I ran PBE+D3(BJ) calculations in CP2K for 8 crystals of space group R3m that contain tellurium, and the table gives the bulk modulus and lattice parameter a that came out of them. I did not calculate the mean atomic mass. It comes directly from the chemical formula.

| crystal | mean atomic mass (u) | bulk modulus (GPa) | a (Å) |
|---|---|---|---|
| GaInTe2 | 109.94 | 27.31 | 4.21 |
| LiAlTe2 | 72.28 | 33.15 | 4.31 |
| InTe | 121.21 | 24.57 | 4.33 |
| BiSbTe3 | 142.71 | 39.78 | 4.35 |
| ZnHgTeSe | 118.14 | 46.49 | 4.35 |
| HgZnTe2 | 130.29 | 44.40 | 4.48 |
| Cd2TeSe | 107.85 | 45.24 | 4.49 |
| CdHgTeSe | 129.89 | 43.33 | 4.51 |

Crystals with a larger lattice parameter a mostly have a higher bulk modulus as well. Compare CdHgTeSe with ZnHgTeSe. Although CdHgTeSe has the larger lattice parameter a, 4.51 Å against 4.35 Å, its bulk modulus of 43.33 GPa is lower than that of ZnHgTeSe, 46.49 GPa. I find the largest lattice parameter a for CdHgTeSe, 4.51 Å, and the smallest for GaInTe2, 4.21 Å. Of the crystals in the table, 3 contain selenium. Their mean lattice parameter a is 4.45 Å, while the others average 4.34 Å.